For 9 crystals of space group I4/mmm, the elastic constant C12 and formation energy were calculated with PET-OMat-S using UPET, and the results are given below.

| crystal | C12 (GPa) | formation energy (eV/atom) |
|---|---|---|
| Ta2WC3 | 256 | -0.33 |
| ZrGa2Fe2 | 156 | -0.26 |
| ThGa2Ru2 | 138 | -0.48 |
| Fe4Pd | 130 | 0.02 |
| CoPd2Si6 | 79 | -0.30 |
| CaCu2S2 | 37 | -0.85 |
| AlSn2 | 28 | 0.12 |
| BaMg4 | 27 | 0.00 |
| Li6SeS2 | 18 | -1.33 |

The formation energy ranges from -1.33 eV/atom for Li6SeS2 to 0.12 eV/atom for AlSn2. The data give no sign of a clear connection between formation energy and elastic constant C12.